**Table: defect formation energy, maximum shift of a host atom and outward shift of the neighbours for nitrogen vacancies**

We calculate defect formation energy, maximum shift of a host atom and outward shift of the neighbours for 10 nitrogen vacancies with PET-MAD-S 1.6, using UPET 0.3.1, and list them below.

| crystal | crystal structure | defect | defect formation energy (eV) | max. shift of a host atom (Å) | mean outward shift of neighbours (Å) |
|---|---|---|---|---|---|
| CaN2 | I4/mmm | N vacancy, cell of 23 atoms | 0.41 | 0.66 | -0.656 |
| ZrWN2 | P-6m2 | N vacancy (next to 3 W and 2 Zr), cell of 31 atoms | 1.57 | 0.44 | -0.044 |
| Al5GaAs3N3 | P3m1 | N vacancy (site 2 of 3), cell of 47 atoms | 3.95 | 0.38 | -0.016 |
| WMoN2 | Cmce | N vacancy (next to 4 Mo and 2 W), cell of 31 atoms | 2.04 | 0.16 | -0.086 |
| TaRuN | P4/nmm | N vacancy, cell of 23 atoms | 2.02 | 0.10 | -0.049 |
| Zr2CN | P4/mmm | N vacancy (site 2 of 2), cell of 47 atoms | 3.33 | 0.07 | 0.049 |
| ScAlN2 | Cm | N vacancy (site 1 of 6), cell of 35 atoms | 4.43 | 0.06 | 0.019 |
| Zr2Hf3N5 | C2/m | N vacancy (next to 2 Hf and 4 Zr), cell of 29 atoms | 3.10 | 0.05 | 0.019 |
| Zr3CN2 | C2/m | N vacancy (site 3 of 3), cell of 23 atoms | 3.49 | 0.05 | 0.044 |
| ZrHfN2 | P4/mmm | N vacancy (next to 2 Hf and 4 Zr), cell of 31 atoms | 3.13 | 0.03 | 0.012 |

Of all entries, the N vacancy in CaN2 has the largest maximum shift of a host atom, 0.66 Å, and the N vacancy in ZrHfN2 the smallest, 0.03 Å. Across the table, outward shifts of the neighbours and maximum shifts of a host atom mostly move in opposite directions. Compare the N vacancy in Zr2CN with the N vacancy in ZrHfN2: the outward shift of the neighbours of the N vacancy in Zr2CN is larger at 0.049 Å (against 0.012 Å), but its maximum shift of a host atom of 0.07 Å is larger than the 0.03 Å of the N vacancy in ZrHfN2.

The defect energies use the pure elements as the source and sink of atoms. The defects themselves are neutral.